Computed net spin moments per atom of crystals that contain carbon

For 6 crystals that contain carbon, I calculated the net spin moments per atom with HSE06, using the unnamed code. The values are collected below. Note that the mean atomic mass column comes from the chemical formula, not from the calculations.

\begin{tabular}{lrrr}
\hline
crystal & structure & net moment per atom (μB) & mean atomic mass (u) \\
\hline
TiCrSiC3 & P3m1 & 0.33 & 27.3 \\
Mn2FeC6N6 & P-31m & 0.67 & 21.5 \\
Co8BC3 & C2/m & 0.69 & 43.2 \\
Mn4C3O & R-3m & 1.67 & 34.0 \\
Gd4BiSbC4 & P4/mmm & 2.80 & 100.8 \\
Gd2C & R-3m & 5.13 & 108.8 \\
\hline
\end{tabular}

The largest net spin moment per atom in the table belongs to Gd2C (5.13 μB), and the smallest to TiCrSiC3 (0.33 μB). The net spin moment per atom and the mean atomic mass broadly rise together. Crystals with a larger net spin moment per atom mostly also have a higher mean atomic mass. An exception is Mn2FeC6N6: its net spin moment per atom (0.67 μB) is larger than that of TiCrSiC3 (0.33 μB), yet its mean atomic mass (21.5 u) is lower than that of TiCrSiC3 (27.3 u).